Each row of the table below is one of 16 crystals that contain lithium. The columns give the volume per atom, band gap and formation energy, which we calculated with PBEsol in VASP 6.6.1. These results did not show whether each of the crystals can be made in practice, and some of them exist only on paper.

\begin{tabular}{lrrrr}
\hline
crystal & structure & volume per atom (Å³) & band gap (eV) & formation energy (eV/atom) \\
\hline
LiC & WC type & 7.81 & 0.00 & 1.574 \\
Li4YTaO6 & C2 & 10.13 & 3.96 & -2.723 \\
Li2WSnO6 & R3 & 10.44 & 2.78 & -2.106 \\
Li8SnPbO8 & Amm2 & 10.70 & 1.86 & -1.797 \\
LiGaO2 & P3m1 & 10.79 & 0.79 & -1.916 \\
Li2CdSiO4 & Pmn2\_1 & 11.01 & 2.86 & -2.258 \\
Li2MgPbAsPO8 & P3 & 11.23 & 4.24 & -2.114 \\
LiScNbAlO6 & Pm & 12.17 & 3.80 & -2.931 \\
LiAlGeO4 & I-4 & 12.20 & 3.98 & -2.327 \\
NaLiTa2O6 & Amm2 & 12.30 & 2.47 & -2.696 \\
LiZnF3 & cubic perovskite & 12.54 & 3.02 & -2.327 \\
LiMnPd2 & Heusler & 13.60 & 0.00 & -0.283 \\
Li2TiNiS4 & P2/m & 15.16 & 0.00 & -1.087 \\
NaLi3S2 & Pn-3m & 17.47 & 3.35 & -1.215 \\
LiIn2Cd & F-43m & 21.98 & 0.00 & -0.106 \\
LiAl2AgTe4 & I-4 & 29.63 & 1.79 & -0.480 \\
\hline
\end{tabular}

The 9 crystals that contain oxygen had a mean band gap of 2.97 eV. For the other crystals the mean was 1.17 eV. The formation energy and the band gap tended to move in opposite directions. Crystals whose formation energy was higher mostly had a band gap that was smaller. The trend breaks for Li2MgPbAsPO8 and NaLiTa2O6. Although the formation energy of Li2MgPbAsPO8 is higher (-2.114 eV/atom, compared with -2.696 eV/atom for NaLiTa2O6), the band gap of Li2MgPbAsPO8 is larger (4.24 eV, compared with 2.47 eV).